Unnamed-code calculations at the PBEsol level supplied the distance to the site's neighbours and substitution energy of the 18 silicon-doped crystals collected here.

```json
[
  {"crystal": "AlGa3O6", "crystal structure": "Cm", "defect": "Si-doped, cell of 30 atoms", "mean distance to neighbours (Å)": 1.6630, "substitution energy (eV)": -0.528},
  {"crystal": "GaInN2", "crystal structure": "Cm", "defect": "Si-doped, cell of 36 atoms", "mean distance to neighbours (Å)": 1.8065, "substitution energy (eV)": -0.719},
  {"crystal": "B2PN", "crystal structure": "P3m1", "defect": "Si-doped, cell of 36 atoms", "mean distance to neighbours (Å)": 1.9282, "substitution energy (eV)": 1.503},
  {"crystal": "Ge2SnN4", "crystal structure": "Imma", "defect": "Si-doped, cell of 28 atoms", "mean distance to neighbours (Å)": 2.1114, "substitution energy (eV)": 1.880},
  {"crystal": "AlInB2P4", "crystal structure": "Amm2", "defect": "Si-doped, cell of 32 atoms", "mean distance to neighbours (Å)": 2.2747, "substitution energy (eV)": 1.101},
  {"crystal": "Ti4Co7Ge6", "crystal structure": "Im-3m", "defect": "Si-doped, cell of 34 atoms", "mean distance to neighbours (Å)": 2.2959, "substitution energy (eV)": -0.663},
  {"crystal": "Cu2ZnSnSe4", "crystal structure": "I-42m", "defect": "Si-doped, cell of 32 atoms", "mean distance to neighbours (Å)": 2.3893, "substitution energy (eV)": 2.054},
  {"crystal": "Li5NCl2", "crystal structure": "R-3m", "defect": "Si-doped, cell of 32 atoms", "mean distance to neighbours (Å)": 2.3936, "substitution energy (eV)": 3.530},
  {"crystal": "AlGa10InAs2P10", "crystal structure": "P1", "defect": "Si-doped, cell of 24 atoms", "mean distance to neighbours (Å)": 2.3944, "substitution energy (eV)": 1.187},
  {"crystal": "ThGa2", "crystal structure": "P6/mmm", "defect": "Si-doped, −0.75% biaxial strain in the (0001) plane, cell of 24 atoms", "mean distance to neighbours (Å)": 2.4120, "substitution energy (eV)": 0.076},
  {"crystal": "Al6Sb3As2P", "crystal structure": "P3m1", "defect": "Si-doped, cell of 48 atoms", "mean distance to neighbours (Å)": 2.4141, "substitution energy (eV)": 0.657},
  {"crystal": "Al2Ga2SbAs3", "crystal structure": "Amm2", "defect": "Si-doped, cell of 48 atoms", "mean distance to neighbours (Å)": 2.4525, "substitution energy (eV)": 1.706},
  {"crystal": "GaInSe3", "crystal structure": "R32", "defect": "Si-doped, cell of 30 atoms", "mean distance to neighbours (Å)": 2.5342, "substitution energy (eV)": 0.868},
  {"crystal": "Ga2Te3", "crystal structure": "I4_1md", "defect": "Si-doped, cell of 30 atoms", "mean distance to neighbours (Å)": 2.5794, "substitution energy (eV)": 1.353},
  {"crystal": "AlCuPt2", "crystal structure": "P4/mmm", "defect": "Si-doped, cell of 32 atoms", "mean distance to neighbours (Å)": 2.6722, "substitution energy (eV)": 0.969},
  {"crystal": "Pd", "crystal structure": "fcc", "defect": "Si-doped, cell of 27 atoms", "mean distance to neighbours (Å)": 2.6937, "substitution energy (eV)": -2.149},
  {"crystal": "Ti2GaC", "crystal structure": "P6_3/mmc", "defect": "Si-doped, cell of 32 atoms", "mean distance to neighbours (Å)": 2.9026, "substitution energy (eV)": -0.329},
  {"crystal": "Mg6GaSb", "crystal structure": "Pmm2", "defect": "Si-doped, cell of 32 atoms", "mean distance to neighbours (Å)": 3.0483, "substitution energy (eV)": 0.642}
]
```

At the top stands Si-doped Mg6GaSb, whose distance to the site's neighbours of 3.0483 Å is the largest in the table. At the other end lies Si-doped AlGa3O6, at 1.6630 Å. No clear link between distance to the site's neighbours and substitution energy emerges from these rows. Averaged over the 4 crystals that contain nitrogen, the distance to the site's neighbours comes to 2.0599 Å. For the others it is 2.4804 Å. Compare Si-doped Li5NCl2 and Si-doped ThGa2: nearly equal in distance to the site's neighbours (2.3936 Å and 2.4120 Å), they differ clearly in substitution energy (3.530 eV and 0.076 eV).

Each defect is neutral, and any atom added or removed is taken from or given to the pure element.